## Crystals that contain lanthanum: density of states near the Fermi level, Fermi velocity and mean nearest-neighbour distance

In this section I turn to 12 crystals that contain lanthanum. Their density of states near the Fermi level, Fermi velocity and mean nearest-neighbour distance, as listed below, come from calculations with AM05 that I carried out in SIESTA.

```
crystal   structure  DOS within 0.2 eV of the Fermi level (states/eV per atom)  mean Fermi velocity (×10⁵ m/s)  mean nearest-neighbour distance (Å)
LaTe      rock salt                                                        0.7                           6.816                                3.204
SrLa           Cmmm                                                        1.6                           2.490                                3.742
LaSb      rock salt                                                        0.2                           5.380                                3.233
LaSe      rock salt                                                        0.6                           6.904                                3.031
SrLa        WC type                                                        1.6                           2.358                                3.877
LaSn3    Cu3Au type                                                        0.6                           6.394                                3.368
La2AuPt        Amm2                                                        0.8                           4.609                                3.053
LaS       rock salt                                                        0.6                           7.222                                2.918
SrLa      CsCl type                                                        1.7                           2.712                                3.798
LaHg      CsCl type                                                        1.3                           3.736                                3.318
SrLa           R-3m                                                        1.7                           2.615                                3.848
LaZn      CsCl type                                                        1.0                           4.452                                3.195
```

Averaged over the 4 crystals that contain strontium, the density of states near the Fermi level is 1.6 states/eV per atom. For the remaining crystals the mean is 0.7 states/eV per atom. Looking down the table, I see that the crystals with a higher density of states near the Fermi level mostly show a lower Fermi velocity. Consider LaTe and LaSb. The density of states near the Fermi level is 0.7 states/eV per atom for LaTe and 0.2 states/eV per atom for LaSb, so LaTe has the higher density of states near the Fermi level. Its Fermi velocity, however, is higher: 6.816 ×10⁵ m/s, as against 5.380 ×10⁵ m/s.